## Density, band gap and lattice parameter a for a set of crystals of space group I-42d

The table lists density, band gap and lattice parameter a for 9 crystals of space group I-42d. All values were calculated with PBE0 in the unnamed code.

```
crystal  density (g/cm³)  band gap (eV)  a (Å)
CuBSe2               5.7          3.074   5.32
ZnGeP2               4.1          2.617   5.47
AlCuSe2              4.7          2.954   5.63
GaCuSe2              5.5          2.019   5.65
ZnGeAs2              5.3          1.616   5.69
ZnPbP2               5.8          1.160   5.74
CdGeP2               4.6          2.339   5.76
InCuSe2              5.6          1.472   5.82
ZnGeSb2              5.5          1.102   6.13
```

A tendency is seen: as the lattice parameter a rises, the band gap mostly falls. Compare CdGeP2 (lattice parameter a 5.76 Å, band gap 2.339 eV) with ZnGeAs2 (lattice parameter a 5.69 Å, band gap 1.616 eV). CdGeP2 has the larger lattice parameter a, yet the larger band gap. At 6.13 Å, the lattice parameter a of ZnGeSb2 is the largest in the table. The smallest is that of CuBSe2, at 5.32 Å.